## Table of minimum direct gap, surface energy and ionisation energy: films that contain sulfur

Calculations with PBEsol in GPAW 26.7.0 give the minimum direct gap, surface energy and ionisation energy of the 11 films that contain sulfur collected in the table.

<table>
<tr><th>crystal</th><th>crystal structure</th><th>film</th><th>minimum direct gap (eV)</th><th>surface energy (J/m²)</th><th>ionisation energy (eV)</th></tr>
<tr><td>ZrS2(100)</td><td>Pca2_1</td><td>12.8 Å</td><td>1.251</td><td>1.07</td><td>4.158</td></tr>
<tr><td>BaCa2S3(11-20)</td><td>P-3m1</td><td>4.1 Å</td><td>2.872</td><td>0.66</td><td>4.683</td></tr>
<tr><td>Sb2AsS2(110)</td><td>C2/m</td><td>11.0 Å</td><td>0.529</td><td>0.56</td><td>5.082</td></tr>
<tr><td>ZnS(11-20)</td><td>P6_3mc</td><td>7.6 Å</td><td>2.640</td><td>0.50</td><td>6.179</td></tr>
<tr><td>MgCdS2(11-20)</td><td>P3m1</td><td>4.1 Å</td><td>2.898</td><td>0.44</td><td>6.466</td></tr>
<tr><td>Cd5SeS4(100)</td><td>Imm2</td><td>8.3 Å</td><td>1.577</td><td>0.40</td><td>5.935</td></tr>
<tr><td>ZnCdSeS(11-20)</td><td>P3m1</td><td>6.1 Å</td><td>2.100</td><td>0.40</td><td>5.986</td></tr>
<tr><td>PdSeS(010)</td><td>Pca2_1</td><td>5.9 Å</td><td>0.987</td><td>0.40</td><td>5.297</td></tr>
<tr><td>NaBS2(110)</td><td>P2_1/c</td><td>8.5 Å</td><td>2.055</td><td>0.33</td><td>5.100</td></tr>
<tr><td>Pb3SeS2(010)</td><td>Immm</td><td>9.0 Å</td><td>0.752</td><td>0.29</td><td>4.433</td></tr>
<tr><td>CaSO4(110)</td><td>F-43m</td><td>12.0 Å</td><td>4.901</td><td>0.17</td><td>7.311</td></tr>
</table>

Crystals with a higher ionisation energy mostly have a larger minimum direct gap as well. Compare Cd5SeS4(100) with BaCa2S3(11-20). The ionisation energy of Cd5SeS4(100) is 5.935 eV, that of BaCa2S3(11-20) 4.683 eV, and yet the minimum direct gap of Cd5SeS4(100) (1.577 eV) is smaller than that of BaCa2S3(11-20) (2.872 eV). The 4 crystals that contain selenium have a mean minimum direct gap of 1.354 eV, the others one of 2.449 eV.